Work function and density of states near the Fermi level of films that contain carbon from calculation

For 8 films that contain carbon, the work function and density of states near the Fermi level were calculated with r2SCAN using the unnamed code and are given below. Structural relaxation was done separately, with PBEsol, before these calculations.

```
crystal          crystal structure                    film  work function (eV)  DOS within 0.2 eV of the Fermi level (states/eV per atom)
Si2GeC(100)                 Pmn2_1                   5.1 Å               4.994                                                        0.4
Mo3P2C(10-10)                  R32                   4.7 Å               4.317                                                        0.6
HfTaNbC3(11-20)               P3m1                   9.5 Å               3.697                                                        0.3
Zr4CN3(010)                   C2/m                   8.0 Å               3.678                                                        0.5
Hf2TiNbC4(010)                C2/m                   7.9 Å               3.659                                                        0.3
ZrHfCN(11-20)                  R3m                   4.9 Å               3.291                                                        0.3
Ta2Nb3CN4(110)              I4/mmm                   4.4 Å               3.217                                                        0.5
Zr4Ta6C5(11-20)                  –  8 Å, Zr at the surface               3.065                                                        0.8
```

Of the crystals listed, Si2GeC(100) has the largest work function (4.994 eV) and Zr4Ta6C5(11-20) the smallest (3.065 eV). A plot of the density of states near the Fermi level against the work function would show no clear trend for this set.